# Crystals that contain magnesium: formation energy, Young's modulus and Debye temperature

Each row gives formation energy, Young's modulus and Debye temperature for one of 21 crystals that contain magnesium. The numbers were calculated with MACE-MPA-0, using MACE 0.3.16.

| crystal | structure | formation energy (eV/atom) | Young's modulus (GPa) | elastic Debye temperature (K) |
|---|---|---|---|---|
| Mg6Te5Se | P31m | -0.9620 | 34.91 | 198 |
| Na4Mg4SbP3 | Cm | -0.4122 | 35.29 | 286 |
| Mg3HgTe2S2 | P3m1 | -0.8781 | 38.90 | 202 |
| MgHg3S4 | P3m1 | -0.4511 | 39.56 | 176 |
| Mg4Zn3HgTe6Se2 | Cm | -0.6986 | 41.19 | 192 |
| MgZnAl4Te8 | F-43m | -0.4650 | 46.45 | 203 |
| Mg2SnPBr3 | P4/mmm | -0.8748 | 48.66 | 245 |
| Mg3Zn3TeSe3S2 | Pm | -0.9401 | 50.81 | 254 |
| Mg3Zn5Se8 | Pm | -0.9149 | 55.83 | 254 |
| MgZn2Se3 | P3m1 | -0.8944 | 58.09 | 258 |
| MgGeAsP | I2_12_12_1 | -0.2880 | 58.64 | 289 |
| MgCuO2 | R3m | -1.6317 | 85.53 | 401 |
| Mg2Zn2CdO5 | Imm2 | -1.9422 | 98.20 | 395 |
| Mg3Zn2CdO6 | Pm | -2.0714 | 100.56 | 415 |
| Mg4GeSnO8 | P3m1 | -2.3198 | 102.12 | 445 |
| MgSc4CdO8 | F-43m | -3.1916 | 156.22 | 542 |
| MgHfO3 | Cmce | -3.2861 | 177.96 | 465 |
| Mg4ZrSiO8 | C2/m | -2.8986 | 189.57 | 668 |
| Mg4ZnO5 | Immm | -2.5566 | 245.84 | 759 |
| MgNbC2 | P4/mmm | 0.1130 | 264.58 | 659 |
| MgHfAl2O6 | P4/mmm | -2.7885 | 296.88 | 687 |

Mg4ZnO5 has the highest Debye temperature here (759 K). MgHg3S4 has the lowest (176 K). Crystals with a higher Debye temperature mostly have a higher Young's modulus as well. Na4Mg4SbP3 breaks the pattern when set beside MgZnAl4Te8. Its Debye temperature is higher (286 K against 203 K). Its Young's modulus, however, is lower (35.29 GPa against 46.45 GPa). The 9 crystals that contain oxygen have a mean Debye temperature of 531 K. The others average 268 K.